This table collects calculated values of transverse speed of sound, longitudinal speed of sound and mean nearest-neighbour distance for 13 crystals that contain rhenium. The calculations used MACE-MPA-0 as implemented in MACE 0.3.16. Unlike the other columns, the mean atomic mass requires no calculation beyond the formula.

| crystal | structure | transverse speed of sound (km/s) | longitudinal speed of sound (km/s) | mean atomic mass (u) | mean nearest-neighbour distance (Å) |
|---|---|---|---|---|---|
| MgTaZnRe | F-43m | 2.00 | 4.3 | 114.21 | 2.74 |
| TiTaNb2Re4 | P2_1/m | 2.76 | 5.5 | 144.93 | 2.69 |
| TaCoRe | P3m1 | 1.92 | 4.5 | 142.03 | 2.67 |
| CrRe2 | P-3m1 | 1.97 | 4.4 | 141.47 | 2.65 |
| MnReSb8 | P1 | 1.91 | 3.4 | 121.52 | 2.64 |
| MnCd2Re5Ge4 | Cmmm | 2.21 | 4.3 | 125.11 | 2.61 |
| Mn2CdReGe2 | Cccm | 2.51 | 4.4 | 92.29 | 2.58 |
| ReMoSbS2 | Pm | 2.44 | 4.2 | 93.61 | 2.46 |
| YRe2SiB | Cmcm | 2.43 | 5.0 | 100.04 | 2.27 |
| Y2Re4SiGeC2 | Amm2 | 2.25 | 4.8 | 104.74 | 2.21 |
| ReMo2O9 | P-3m1 | 4.48 | 8.0 | 43.51 | 1.90 |
| Re2WO9 | P-3m1 | 4.05 | 7.2 | 58.35 | 1.90 |
| Re3MoO12 | Pmmm | 4.13 | 7.4 | 52.91 | 1.89 |

Of all crystals in the table, ReMo2O9 has the highest transverse speed of sound, at 4.48 km/s. The lowest transverse speed of sound belongs to MnReSb8, at 1.91 km/s. The longitudinal speed of sound and the transverse speed of sound mostly rise together in this table. TaCoRe and ReMoSbS2 form an exception. The longitudinal speed of sound of TaCoRe (4.5 km/s) is higher than that of ReMoSbS2 (4.2 km/s). Even so, the transverse speed of sound of TaCoRe (1.92 km/s) is lower than that of ReMoSbS2 (2.44 km/s). A mean transverse speed of sound of 4.22 km/s holds for the 3 crystals that contain oxygen. The rest have a mean of 2.24 km/s.